# Crystals of space group P-4m2 that contain nitrogen and their lattice parameter a and elastic constant C12

All entries are calculated values: the lattice parameter a and elastic constant C12 of 8 crystals of space group P-4m2 that contain nitrogen, computed with PBEsol using VASP 6.6.1.

```
crystal    a (Å)  C12 (GPa)
Ga3InN4   3.2554         58
LiAgGeN2  3.3822         82
B2PN      2.8860         40
LiAgSnN2  3.6932         83
Y2AlInN4  3.7311        144
Co2BrN    3.0995         40
In2SbN    3.8849        102
Ni2NCl    2.9242         23
```

Elastic constant C12 and lattice parameter a are positively correlated in this set: crystals whose elastic constant C12 is higher mostly have a larger lattice parameter a. Compared with Ni2NCl, B2PN combines a higher elastic constant C12 (40 GPa versus 23 GPa) with a smaller lattice parameter a (2.8860 Å versus 2.9242 Å), contrary to the tendency stated above. For the crystals that contain indium, 3 in number, the elastic constant C12 averages 101 GPa. The others average 54 GPa. With 144 GPa, Y2AlInN4 has the highest elastic constant C12 of all entries, whereas the elastic constant C12 of Ni2NCl, 23 GPa, is the lowest. Calculations of this kind do not show whether all of these crystals can be made, and some of them exist only on paper.